# Point defects in crystals that contain indium: calculated distance to the site's neighbours and maximum gap near the Fermi level

Calculations were carried out with the unnamed plane-wave code at the r2SCAN+rVV10 level for 9 point defects in crystals that contain indium. The distance to the site's neighbours and maximum gap near the Fermi level obtained are listed below.

<table>
<tr><th>crystal</th><th>crystal structure</th><th>defect</th><th>mean distance to neighbours (Å)</th><th>max. gap near the Fermi level (eV)</th></tr>
<tr><td>Al2InSbAs2</td><td>P3m1</td><td>25% Se</td><td>2.66</td><td>0.536</td></tr>
<tr><td>ScInTe3</td><td>Cmc2_1</td><td>As-doped, cell of 30 atoms</td><td>2.62</td><td>0.535</td></tr>
<tr><td>CuInS2</td><td>I-42d</td><td>As-doped, cell of 32 atoms</td><td>2.45</td><td>0.292</td></tr>
<tr><td>Ga3In4AsP6</td><td>Cm</td><td>Ge-doped, cell of 28 atoms</td><td>2.51</td><td>1.127</td></tr>
<tr><td>InSe</td><td>P6_3/mmc</td><td>6.25% Re</td><td>2.79</td><td>0.439</td></tr>
<tr><td>InP</td><td>wurtzite</td><td>Ir-doped, cell of 36 atoms</td><td>2.28</td><td>0.360</td></tr>
<tr><td>AgInTe2</td><td>I-42d</td><td>Cd-doped, cell of 32 atoms</td><td>2.81</td><td>0.594</td></tr>
<tr><td>Ga2In2TeSe3</td><td>Cm</td><td>Br-doped, +1% biaxial strain in the (100) plane, cell of 32 atoms</td><td>2.79</td><td>0.681</td></tr>
<tr><td>InCuO2</td><td>R-3m</td><td>Pb-doped, cell of 28 atoms</td><td>2.37</td><td>1.476</td></tr>
</table>

Of all entries, Cd-doped AgInTe2 has the largest distance to the site's neighbours and Ir-doped InP the smallest, with 2.81 Å and 2.28 Å respectively. The distance to the site's neighbours and the maximum gap near the Fermi level appear to be unrelated within this set. The 3 crystals that contain tellurium have a mean distance to the site's neighbours of 2.74 Å, while the mean for the others is 2.51 Å.